Properties of crystals that contain selenium: Young's modulus, elastic constant C44, minimum optical phonon frequency and elastic constant C12

Using UPET 0.3.1, the Young's modulus, elastic constant C44, minimum optical phonon frequency and elastic constant C12 of 11 crystals that contain selenium were calculated with PET-OMat-S. The results are tabulated below.

| crystal | structure | Young's modulus (GPa) | C44 (GPa) | min. optical phonon at Γ (cm⁻¹) | C12 (GPa) |
|---|---|---|---|---|---|
| RbK3Na4Se4 | P-43m | 8.6 | 0.59 | 25 | 12 |
| HgSn2Se3 | P-3m1 | 16.9 | 2.69 | -38 | 29 |
| LiCrSeS | R3m | 79.9 | 19.88 | 160 | 34 |
| Mg2TeSe | P-6m2 | 61.0 | 16.47 | 101 | 36 |
| Zn4CdSe3S2 | R3m | 66.8 | 22.21 | 34 | 38 |
| MgBe3SeS3 | R3m | 100.0 | 26.50 | 59 | 39 |
| Zn3Cd2SeS4 | R3m | 60.0 | 18.27 | 28 | 42 |
| Mg2Cd4SeS5 | P3m1 | 46.5 | 15.77 | 28 | 43 |
| Ti4AlCuSe8 | F-43m | 80.8 | 34.66 | 81 | 55 |
| Hf5Se4 | I4/m | 119.9 | 54.71 | 78 | 63 |
| Sr2FeSeO6 | Fm-3m | 169.3 | 75.68 | -105 | 89 |

- The elastic constant C44 ranges from 0.59 GPa for RbK3Na4Se4 to 75.68 GPa for Sr2FeSeO6.
- Where the Young's modulus is higher, the elastic constant C44 is usually higher too.
- An exception is seen for LiCrSeS and Zn4CdSe3S2: LiCrSeS has the higher Young's modulus of the two (79.9 GPa against 66.8 GPa), yet its elastic constant C44 is lower (19.88 GPa against 22.21 GPa).

As is customary, imaginary phonon frequencies are reported here with a negative sign. A structure for which they appear is not stable in the form considered.